## Maximum shift of a host atom and outward shift of the neighbours of point defects in crystals that contain tantalum

Below are 13 point defects in crystals that contain tantalum with their maximum shift of a host atom and outward shift of the neighbours. We computed them with PET-OMat-S, using UPET 0.3.1.

| crystal | crystal structure | defect | max. shift of a host atom (Å) | mean outward shift of neighbours (Å) |
|---|---|---|---|---|
| Ta2NbSi6 | C222 | Ta-on-Nb antisite, cell of 36 atoms | 0.0 | 0.00 |
| TaNbC2 | R-3m | Ta-on-Nb antisite, cell of 32 atoms | 0.0 | −0.02 |
| TaWMo2C4 | P3m1 | C vacancy (next to 6 Mo), cell of 31 atoms | 0.0 | 0.02 |
| Ta4CN | P-3m1 | C vacancy, cell of 23 atoms | 0.0 | 0.02 |
| Ta6SnPb | Pm-3 | Ta-on-Sn antisite, cell of 32 atoms | 0.0 | −0.05 |
| TaNbCo6 | P-6m2 | Co vacancy (site 1 of 2), cell of 23 atoms | 0.1 | −0.01 |
| TaNbAl6 | C2/m | Al vacancy (next to 8 Al, 3 Nb and 1 Ta), cell of 23 atoms | 0.1 | −0.04 |
| Ta3Al5 | Pmmm | Al vacancy (site 2 of 4), cell of 31 atoms | 0.1 | −0.05 |
| Ta2W2Si7Ge | Imm2 | Si vacancy (site 3 of 7), cell of 23 atoms | 0.1 | −0.01 |
| HfTiTa2Si8 | Pm | Ta-on-Si antisite (site 3 of 8), cell of 24 atoms | 0.2 | 0.09 |
| Ti2TaNbSi4 | Pmmm | Si-on-Nb antisite, cell of 32 atoms | 0.3 | 0.00 |
| Ti2TaVSi4 | Pmm2 | Si-on-Ti antisite (next to 8 Si and 4 V), cell of 32 atoms | 0.3 | −0.02 |
| TaCu3S4 | P-43m | S-on-Cu antisite, cell of 32 atoms | 0.9 | 0.32 |

Sorted by maximum shift of a host atom, the crystals show no clear pattern in outward shift of the neighbours.